**Aluminium vacancies compared by maximum gap near the Fermi level and defect formation energy**

Each row of the table belongs to one of 6 aluminium vacancies and shows its maximum gap near the Fermi level and defect formation energy, as the unnamed code calculates them with r2SCAN+rVV10.

| crystal | crystal structure | defect | max. gap near the Fermi level (eV) | defect formation energy (eV) |
|---|---|---|---|---|
| ScAl3O6 | R3 | Al vacancy (site 3 of 3), cell of 39 atoms | 5.131 | 12.78 |
| Na7Al3O8 | P-1 | Al vacancy (site 3 of 3), cell of 35 atoms | 1.961 | 12.22 |
| ScAlN2 | P4/mmm | Al vacancy, cell of 63 atoms | 1.124 | 6.02 |
| Sc2AlGaO6 | R3 | Al vacancy, cell of 39 atoms | 4.442 | 12.93 |
| AlInP2 | Pmc2_1 | Al vacancy, cell of 31 atoms | 1.541 | 5.63 |
| GaAlP2 | R3m | Al vacancy, cell of 27 atoms | 0.580 | 3.44 |

- The defect formation energy ranges from 3.44 eV for the Al vacancy in GaAlP2 to 12.93 eV for the Al vacancy in Sc2AlGaO6.
- In most cases, a crystal with a higher defect formation energy also shows a larger maximum gap near the Fermi level.
- The Al vacancy in ScAlN2 runs against this tendency: its defect formation energy is higher than that of the Al vacancy in AlInP2 (6.02 eV against 5.63 eV), yet its maximum gap near the Fermi level is smaller (1.124 eV against 1.541 eV).
- On average, the defect formation energy is 12.64 eV for the 3 crystals that contain oxygen and 5.03 eV for the rest.

The defects are neutral, and their energies refer to atoms exchanged with the pure elements.